## Crystals that contain silicon: calculated effective hole mass and effective electron mass

The following values of effective hole mass and effective electron mass for 8 crystals that contain silicon are calculated, not measured. The calculations used PBE+D2 as implemented in Quantum ESPRESSO. The geometries come from an earlier relaxation with PBE. No calculation is needed for the mean atomic mass, which is determined by the formula.

| crystal | mean atomic mass (u) | hole mass (mₑ) | electron mass (mₑ) |
|---|---|---|---|
| CdSiAs2 (I-42d) | 72.58 | 0.07 | 0.04 |
| ZnSiAs2 (I-42d) | 60.83 | 0.13 | 0.06 |
| Si13Ge (R3m) | 31.27 | 0.22 | 0.27 |
| SiC (P6_3mc) | 20.05 | 0.61 | 0.35 |
| MgSiAs2 (I-42d) | 50.56 | 0.21 | 0.36 |
| Si4SnC5 (P3m1) | 29.11 | 0.61 | 0.36 |
| Si4GeC5 (P3m1) | 24.50 | 0.56 | 0.37 |
| SiGe5N8 (F-43m) | 35.95 | 0.71 | 0.39 |

The effective hole mass ranges from 0.07 mₑ for CdSiAs2 to 0.71 mₑ for SiGe5N8. Where the effective hole mass is larger, the effective electron mass is usually larger too, although the relation is not strict. SiC does not follow this pattern: its effective hole mass is larger than that of MgSiAs2 (0.61 mₑ against 0.21 mₑ), yet its effective electron mass is smaller (0.35 mₑ against 0.36 mₑ). Splitting the table, the 3 crystals that contain arsenic give a mean effective hole mass of 0.14 mₑ, while the others give 0.54 mₑ.